**Overview of density of states near the Fermi level and Fermi velocity for crystals that contain silver**

I've put the density of states near the Fermi level and Fermi velocity of 13 crystals that contain silver into the table below. The figures come from TPSS calculations run in VASP. These calculations start from structures relaxed earlier with r2SCAN. The mean atomic mass follows from the formula alone and needs no calculation of this kind.

| crystal | structure | DOS within 0.2 eV of the Fermi level (states/eV per atom) | mean atomic mass (u) | mean Fermi velocity (×10⁵ m/s) |
|---|---|---|---|---|
| TiAl2Ag | P3m1 | 0.92 | 52.4 | 2.4 |
| TiIn2Ag | P3m1 | 0.76 | 96.3 | 2.6 |
| YAg | Cmcm | 0.90 | 98.4 | 3.3 |
| NbAg | Pmma | 0.61 | 100.4 | 4.6 |
| AgMo | Cmme | 0.60 | 101.9 | 5.6 |
| CaAg | Cmcm | 0.58 | 74.0 | 5.6 |
| AlCuAgPt | Pmmm | 0.36 | 98.4 | 7.3 |
| AgBi3 | Cmmm | 0.55 | 183.7 | 7.8 |
| LiAg | Cmcm | 0.28 | 57.4 | 9.6 |
| In3Ag | Cmmm | 0.40 | 113.1 | 11.4 |
| MgAg | Cmcm | 0.30 | 66.1 | 11.6 |
| InAg2Au | P4/mmm | 0.28 | 131.9 | 12.2 |
| Cu2AgSn | Heusler | 0.22 | 88.4 | 12.3 |

The density of states near the Fermi level is highest for TiAl2Ag, at 0.92 states/eV per atom, and lowest for Cu2AgSn, at 0.22 states/eV per atom. Broadly, the higher the Fermi velocity, the lower the density of states near the Fermi level, though the rule is not strict. MgAg goes against this: its Fermi velocity is higher than that of LiAg (11.6 ×10⁵ m/s against 9.6 ×10⁵ m/s), yet its density of states near the Fermi level is higher (0.30 states/eV per atom against 0.28 states/eV per atom).